Listed here are 8 films that contain cadmium together with their mean nearest-neighbour distance, minimum direct gap, surface energy and ionisation energy, which were computed with PBEsol using GPAW.

| crystal | crystal structure | film | mean nearest-neighbour distance (Å) | minimum direct gap (eV) | surface energy (J/m²) | ionisation energy (eV) |
|---|---|---|---|---|---|---|
| ZnCd3Se2S2(010) | Cm | 6.2 Å | 2.42 | 1.979 | 0.38 | 6.0 |
| CdO(110) | zinc blende | 3.6 Å | 2.07 | 0.983 | 0.73 | 5.8 |
| Cd3Se2S(010) | Imm2 | 19.1 Å | 2.54 | 1.024 | 0.34 | 5.7 |
| CdSe(110) | zinc blende | 10.7 Å | 2.59 | 1.208 | 0.35 | 5.7 |
| Zn2CdTe2Se(11-20) | P3m1 | 6.4 Å | 2.53 | 1.703 | 0.28 | 5.4 |
| ZnCd2Te3(100) | I-4m2 | 9.0 Å | 2.68 | 1.494 | 0.29 | 5.2 |
| CdAs(010) | Pbca | 3.9 Å | 2.56 | 1.008 | 0.44 | 4.6 |
| SrCd2As2(0001) | P-3m1 | 7.3 Å | 2.73 | 0.265 | 0.52 | 4.3 |

The minimum direct gap ranges from 0.265 eV for SrCd2As2(0001) up to 1.979 eV for ZnCd3Se2S2(010). There is a general tendency for the minimum direct gap to be smaller in crystals whose surface energy is higher.

The tendency does not hold for every pair. ZnCd3Se2S2(010) has the higher surface energy (0.38 J/m² against 0.34 J/m² for Cd3Se2S(010)), yet its minimum direct gap of 1.979 eV is larger than that of Cd3Se2S(010), at 1.024 eV. Among the 3 crystals that contain zinc, the minimum direct gap averages 1.725 eV, whereas the others give a mean of 0.898 eV.